Calculated mean nearest-neighbour distance, ionisation energy and electron affinity of films that contain strontium

Unnamed-code calculations with r2SCAN+D4 supplied the mean nearest-neighbour distance, ionisation energy and electron affinity of the 6 films that contain strontium tabulated below.

| crystal | crystal structure | film | mean nearest-neighbour distance (Å) | ionisation energy (eV) | electron affinity (eV) |
|---|---|---|---|---|---|
| Sr3SiO(001) | Pnma | 14.1 Å | 2.641 | 1.78 | 1.54 |
| Ba2Sr2P2O(100) | I4/mmm | 9.6 Å | 2.773 | 2.23 | 1.31 |
| Sr2NF(001) | Fd-3m | 5.3 Å | 2.482 | 2.31 | 1.47 |
| SrCu2O3(100) | Pmmn | 4.0 Å | 1.933 | 4.46 | 4.37 |
| Sr3Al2O6(101) | I4/mmm | 7.4 Å | 2.012 | 4.75 | 1.78 |
| SrZnO2(010) | Pnma | 6.6 Å | 2.043 | 5.04 | 2.94 |

Crystals with a larger mean nearest-neighbour distance tend to have a smaller electron affinity. Against the trend, Sr3SiO(001) combines a larger mean nearest-neighbour distance than Sr2NF(001) (2.641 Å versus 2.482 Å) with a larger electron affinity (1.54 eV versus 1.47 eV). The mean nearest-neighbour distance ranges from 1.933 Å for SrCu2O3(100) to 2.773 Å for Ba2Sr2P2O(100).